**Data on electron affinity, ionisation energy and band gap for films with (0001) faces that contain oxygen**

For 12 films with (0001) faces that contain oxygen, the table reports electron affinity, ionisation energy and band gap. All entries come from r2SCAN calculations run in VASP. Before the calculations, each structure was relaxed with PBE.

```
crystal        crystal structure                    film  electron affinity (eV)  ionisation energy (eV)  band gap (eV)
SiO2(0001)                P3_221                  14.7 Å                     4.6                   8.761           4.17
Rh2O3(0001)                 R-3c                   7.0 Å                     4.5                   5.055           0.53
AlGaO3(0001)                 R-3                  17.9 Å                     2.7                   6.875           4.22
Al2O3(0001)                 R-3c                   8.8 Å                     1.4                   6.888           5.49
Y2O3(0001)                 P-3m1                   5.9 Å                     2.2                   6.667           4.49
Lu2O3(0001)                P-3m1                   5.8 Å                     2.7                   6.967           4.26
Si2SeO3(0001)                  –  7 Å, Se at the surface                     4.0                   6.745           2.79
Si2SO3(0001)                   –   7 Å, S at the surface                     4.2                   7.451           3.30
In2O3(0001)                 R-3c                   9.8 Å                     4.9                   6.697           1.80
MgSiO3(0001)                 R-3                   9.2 Å                     0.7                   5.405           4.73
GeO2(0001)                P3_121                  13.4 Å                     5.0                   8.822           3.85
MgO(0001)               P6_3/mmc                  12.7 Å                     1.9                   5.784           3.93
```

Among all entries, GeO2(0001) shows the largest electron affinity (5.0 eV) and MgSiO3(0001) the smallest (0.7 eV). As a rule, though not always, the entries with a larger electron affinity show a smaller band gap. For SiO2(0001) (electron affinity 4.6 eV, band gap 4.17 eV) and Si2SeO3(0001) (electron affinity 4.0 eV, band gap 2.79 eV), the tendency fails: the larger electron affinity belongs to SiO2(0001), yet its band gap is larger.